**Computed net spin moment per atom and degree of spin polarisation near the Fermi level across crystals that contain iron**

Calculated values of net spin moment per atom and degree of spin polarisation near the Fermi level are given for 14 crystals that contain iron. The calculations used TPSS in VASP. The geometries used were relaxed with PBEsol in advance. The mean atomic mass is not a calculated result but follows from the formula.

```json
[
  {"crystal": "Lu2AlFeO6", "structure": "I4/m", "mean atomic mass (u)": 53, "net moment per atom (μB)": 0.100, "degree of spin polarisation (%)": 100},
  {"crystal": "VFeO4", "structure": "Cmmm", "mean atomic mass (u)": 28, "net moment per atom (μB)": 0.234, "degree of spin polarisation (%)": 71},
  {"crystal": "BiFeO3", "structure": "cubic perovskite", "mean atomic mass (u)": 63, "net moment per atom (μB)": 0.537, "degree of spin polarisation (%)": 63},
  {"crystal": "Fe3RuSn4", "structure": "R3", "mean atomic mass (u)": 93, "net moment per atom (μB)": 0.578, "degree of spin polarisation (%)": 59},
  {"crystal": "LaFeO3", "structure": "Imma", "mean atomic mass (u)": 49, "net moment per atom (μB)": 0.597, "degree of spin polarisation (%)": 63},
  {"crystal": "FePb2N2", "structure": "I4/mmm", "mean atomic mass (u)": 100, "net moment per atom (μB)": 0.635, "degree of spin polarisation (%)": 4},
  {"crystal": "BiFeO3", "structure": "R3c", "mean atomic mass (u)": 63, "net moment per atom (μB)": 0.649, "degree of spin polarisation (%)": 60},
  {"crystal": "MnFeNi3Ir3", "structure": "P-4m2", "mean atomic mass (u)": 108, "net moment per atom (μB)": 0.802, "degree of spin polarisation (%)": 13},
  {"crystal": "FeCo", "structure": "WC type", "mean atomic mass (u)": 57, "net moment per atom (μB)": 0.866, "degree of spin polarisation (%)": 34},
  {"crystal": "Fe2Ni2Pt3Ir", "structure": "Pmmm", "mean atomic mass (u)": 126, "net moment per atom (μB)": 1.221, "degree of spin polarisation (%)": 24},
  {"crystal": "FeCo3Ni3Pt", "structure": "P-4m2", "mean atomic mass (u)": 75, "net moment per atom (μB)": 1.261, "degree of spin polarisation (%)": 64},
  {"crystal": "Fe3Pt2", "structure": "I4/mmm", "mean atomic mass (u)": 112, "net moment per atom (μB)": 1.752, "degree of spin polarisation (%)": 22},
  {"crystal": "Fe2CoPt", "structure": "Pmmm", "mean atomic mass (u)": 91, "net moment per atom (μB)": 1.837, "degree of spin polarisation (%)": 63},
  {"crystal": "Fe3Pt", "structure": "Cu3Au type", "mean atomic mass (u)": 91, "net moment per atom (μB)": 2.076, "degree of spin polarisation (%)": 51}
]
```

Lu2AlFeO6 has the highest degree of spin polarisation near the Fermi level (100 %), while FePb2N2 has the lowest degree of spin polarisation near the Fermi level (4 %). Where the degree of spin polarisation near the Fermi level is higher, the mean atomic mass is mostly lower. Compare Fe2CoPt with FeCo: the degree of spin polarisation near the Fermi level is 63 % against 34 %, so higher for Fe2CoPt, while the mean atomic mass of Fe2CoPt is higher, 91 u against 57 u. Splitting the table, the 5 crystals that contain oxygen give a mean degree of spin polarisation near the Fermi level of 71 %, and the rest give 37 %.

Whether each of these crystals can actually be made is not settled by such calculations. Some are known only on paper.